I calculated the formation energy and effective electron mass of 9 crystals of space group R-3 with PBE, using GPAW 26.7.0, and the table lists the results. I did not calculate the mean atomic mass: it follows from the formula alone.

\begin{tabular}{lrrr}
\hline
crystal & mean atomic mass (u) & formation energy (eV/atom) & electron mass (mₑ) \\
\hline
CoNiC2O6 & 24 & -1.11 & 3.017 \\
ZnIn2GeO6 & 46 & -1.45 & 0.171 \\
AlIn3O6 & 47 & -1.83 & 0.191 \\
SnPbB2O6 & 44 & -1.96 & 0.507 \\
RbAsF6 & 34 & -2.40 & 1.092 \\
CaSnB2O6 & 28 & -2.41 & 0.700 \\
CaSc2SnO6 & 34 & -2.81 & 0.662 \\
AlInF6 & 32 & -2.99 & 0.594 \\
YScB2O6 & 25 & -3.06 & 1.803 \\
\hline
\end{tabular}

Where one crystal has a higher mean atomic mass than another, its effective electron mass is usually smaller. Compare RbAsF6 and AlInF6. Although the mean atomic mass of RbAsF6 (34 u) is higher than that of AlInF6 (32 u), the effective electron mass of RbAsF6 (1.092 mₑ) is larger than that of AlInF6 (0.594 mₑ).

Of the crystals listed, CoNiC2O6 has the largest effective electron mass, 3.017 mₑ, and ZnIn2GeO6 the smallest, 0.171 mₑ. Taking only the 3 crystals that contain indium, I get a mean effective electron mass of 0.319 mₑ. For the rest the mean is 1.297 mₑ.